Volume per atom and maximum zone-centre phonon frequency without LO shift of crystals of space group Fm-3m that contain tungsten

The table lists the volume per atom and maximum zone-centre phonon frequency without LO shift of 11 crystals of space group Fm-3m that contain tungsten. All values were calculated with PET-OMat-S in UPET.

```
crystal	volume per atom (Å³)	max. phonon at Γ, no LO shift (cm⁻¹)
Cu7W	12.632	248.6
Co7W	11.317	270.2
CoW3	14.983	191.3
CaWPb2O6	14.842	825.9
V3W	14.093	276.7
AgW3	16.436	177.5
Ni7W	11.372	274.3
Zn3WS6	21.466	444.1
Rh7W	14.226	235.6
FeW3	14.805	193.5
ZnWPb2O6	13.348	808.6
```

The table shows no clear relation between the volume per atom and the maximum zone-centre phonon frequency without LO shift.